## Calculated elastic constant C33, elastic constant C13 and Young's modulus for crystals that contain phosphorus

All 12 crystals that contain phosphorus in the table were run through MACE 0.3.16 with MACE-MPA-0 to obtain their elastic constant C33, elastic constant C13 and Young's modulus.

| crystal | structure | C33 (GPa) | C13 (GPa) | Young's modulus (GPa) |
|---|---|---|---|---|
| AlB4PN4 | R3m | 562 | 135 | 324 |
| Al4Sb2AsP | I-4 | 95 | 53 | 83 |
| In3AsPN | P3m1 | 138 | 47 | 70 |
| NaZnP | P4/nmm | 78 | 27 | 60 |
| Zr2Ru2AsP | P-6 | 307 | 175 | 237 |
| Al3SbAsP | P3m1 | 132 | 46 | 82 |
| Ca3Cu3SbAsP | P-6 | 108 | 46 | 72 |
| KTi2PC | P4mm | 64 | 23 | 49 |
| AlGa4P5 | R3m | 153 | 47 | 107 |
| AlBPN | P3m1 | 263 | 59 | 183 |
| BaAu4P2 | R-3m | 98 | 55 | 32 |
| Al3CuP2Te2 | P-4m2 | 94 | 54 | 74 |

Range of elastic constant C13: from 23 GPa for KTi2PC up to 175 GPa for Zr2Ru2AsP. Crystals with a higher elastic constant C33 tend to have a higher elastic constant C13 as well, though not in every case. An exception is Al3SbAsP against Al3CuP2Te2. Its elastic constant C33 is higher (132 GPa against 94 GPa), yet its elastic constant C13 is lower (46 GPa against 54 GPa). One more exception: AlGa4P5 has a higher elastic constant C33 than BaAu4P2 (153 GPa against 98 GPa), and yet its elastic constant C13 of 47 GPa is lower than BaAu4P2's 55 GPa.